Crystals that contain calcium: calculated effective hole mass, band gap and mean nearest-neighbour distance

Listed below are 10 crystals that contain calcium together with their effective hole mass, band gap and mean nearest-neighbour distance, as calculated with r2SCAN+D4 in the unnamed plane-wave code.

| crystal | structure | hole mass (mₑ) | band gap (eV) | mean nearest-neighbour distance (Å) |
|---|---|---|---|---|
| Ca2MgO3 | P-3m1 | 0.943 | 4.59 | 2.279 |
| Ca2ZnO3 | P-3m1 | 0.922 | 3.81 | 2.278 |
| BaCaO4 | P2_1/c | 1.312 | 3.47 | 1.807 |
| SrCa2O3 | Immm | 1.241 | 3.41 | 2.326 |
| CaBeO4 | P2_1/c | 2.270 | 2.84 | 1.667 |
| CaMg2N2 | P-3m1 | 0.588 | 2.82 | 2.206 |
| CaMg5N4 | C2 | 0.541 | 1.68 | 2.104 |
| CaMg2As2 | P-3m1 | 0.286 | 1.66 | 2.720 |
| CaMg2Sb2 | P-3m1 | 0.245 | 1.18 | 2.921 |
| CaMg2Bi2 | P-3m1 | 0.152 | 1.10 | 2.988 |

In this set, no crystal exceeds CaBeO4 in effective hole mass (2.270 mₑ), and none falls below CaMg2Bi2 (0.152 mₑ). As a rule, crystals with a larger effective hole mass also tend to have a larger band gap, though the tendency is not strict. A counterexample is provided by CaBeO4 and Ca2MgO3. With an effective hole mass of 2.270 mₑ, CaBeO4 lies above Ca2MgO3 at 0.943 mₑ, but its band gap, at 2.84 eV, is smaller than the 4.59 eV found for Ca2MgO3. If we separate out the 6 crystals that contain magnesium, their mean effective hole mass comes to 0.459 mₑ, while the rest average 1.436 mₑ.